Below are 16 films that contain nickel with their surface energy and work function, each calculated with PBEsol using Quantum ESPRESSO.

| crystal | crystal structure | film | surface energy (J/m²) | work function (eV) |
|---|---|---|---|---|
| NiRuSiGe(001) | P2_1 | 9.4 Å | 1.9 | 4.8 |
| FeNi(001) | Pmma | 8.6 Å | 2.4 | 4.6 |
| NiRuGe2(100) | Pmn2_1 | 9.4 Å | 1.9 | 4.6 |
| NiPd(001) | C2/m | 4.3 Å | 2.1 | 5.2 |
| NiCu2(100) | Immm | 5.0 Å | 2.2 | 4.6 |
| NiCu5(010) | C2/m | 3.8 Å | 2.0 | 4.7 |
| Ni3S2(0001) | R32 | 4.7 Å | 1.5 | 5.4 |
| Ni2Si(001) | Pnma | 3.5 Å | 2.3 | 4.4 |
| HfNiSi(110) | half-Heusler | 6.1 Å | 2.5 | 4.2 |
| CoNi3Si2(010) | P2_1/m | 5.5 Å | 2.5 | 5.0 |
| NiPdSi2(010) | Pmn2_1 | 5.4 Å | 1.9 | 5.0 |
| VNi2(001) | Immm | 3.8 Å | 3.1 | 5.1 |
| AlGaNiRu(110) | P4mm | 8.4 Å | 1.9 | 4.9 |
| ZrNiGe2(100) | Pmn2_1 | 3.9 Å | 1.4 | 4.5 |
| CoNiSi2(001) | P2_1 | 13.3 Å | 1.5 | 4.8 |
| NiAs2(100) | Pnnm | 11.8 Å | 1.5 | 4.8 |

The surface energy is highest for VNi2(001), with 3.1 J/m², and lowest for ZrNiGe2(100), with 1.4 J/m². Sorting the crystals by work function does not put them in any recognizable order of surface energy.